**Survey of crystals of space group Pmm2 that contain nitrogen with respect to formation energy and volume per atom**

This section reports calculated formation energy and volume per atom for 10 crystals of space group Pmm2 that contain nitrogen. All values were obtained with PBE as implemented in VASP 6.6.1.

| crystal | formation energy (eV/atom) | volume per atom (Å³) |
|---|---|---|
| W5MoN6 | -0.136 | 10.383 |
| VCrW2N4 | -0.478 | 9.402 |
| TaWN2 | -0.624 | 10.645 |
| TaCrN2 | -0.739 | 9.632 |
| TaMoN2 | -0.745 | 10.584 |
| Y2AlBN4 | -0.793 | 12.631 |
| YScAl2Ga2N6 | -0.873 | 10.607 |
| HfNb7C2N6 | -0.989 | 11.043 |
| HfTiTa2N4 | -1.382 | 10.719 |
| ZrHf2NbN4 | -1.584 | 11.576 |

The volume per atom ranges from 9.402 Å³ for VCrW2N4 to 12.631 Å³ for Y2AlBN4. In general, the volume per atom is smaller where the formation energy is higher, with some exceptions. One departure from the trend concerns Y2AlBN4 and HfTiTa2N4. With a formation energy of -0.793 eV/atom, Y2AlBN4 lies above HfTiTa2N4 at -1.382 eV/atom, but its volume per atom, 12.631 Å³, is larger than that of HfTiTa2N4, 10.719 Å³. The calculations give no indication of whether each of these crystals can be produced. Some of them have so far been described only in theory.